## On the transverse speed of sound, formation energy and shear modulus of crystals that contain molybdenum

Collected below are the transverse speed of sound, formation energy and shear modulus of 8 crystals that contain molybdenum, obtained from PBEsol calculations carried out with Quantum ESPRESSO 7.5.

```
crystal         structure  transverse speed of sound (km/s)  formation energy (eV/atom)  shear modulus (GPa)
SrMoO3   cubic perovskite                              3.68                      -2.520                   84
Li2MoO4            spinel                              3.12                      -2.201                   38
TiMoN2               Imm2                              5.84                      -1.269                  254
V2WMo             Heusler                              2.51                      -0.104                   71
MoSi3C4              P3m1                              5.73                       0.011                  143
Ti2MoB6              R-3m                              6.67                      -0.908                  250
MoN              wurtzite                              2.73                      -0.323                   59
Hf3MoC4             Pm-3m                              4.03                      -0.721                  197
```

At the upper end of the formation energy values stands MoSi3C4 with 0.011 eV/atom. The lower end is held by SrMoO3, with -2.520 eV/atom. No clear relation between transverse speed of sound and formation energy emerges from this table. Despite an almost equal transverse speed of sound, 5.84 km/s for TiMoN2 and 5.73 km/s for MoSi3C4, the two crystals show a distinctly different formation energy: -1.269 eV/atom and 0.011 eV/atom, respectively.